For 9 crystals of two elements, we calculated the densities of states near the Fermi level with PBE, using GPAW with local orbitals, and the results are collected in the table below. Unlike the other columns, the mean atomic mass comes from the formula rather than from the calculations.

```
crystal,DOS within 0.2 eV of the Fermi level (states/eV per atom),mean atomic mass (u)
HfSi (Pnma),0.227,103.29
AgAu5 (C2/m),0.249,182.12
Au3Pd (Pmmn),0.290,174.33
SiSn (P-3m1),0.293,73.40
HfN (rock salt),0.304,96.25
Al3Ag (P4/mmm),0.317,47.20
Ag3Pd (Pnnm),0.345,107.51
Ta2Se5 (P2/m),0.610,108.11
TaMo (Cmmm),0.723,138.45
```

The mean atomic mass does not follow the density of states near the Fermi level in any evident way across this set.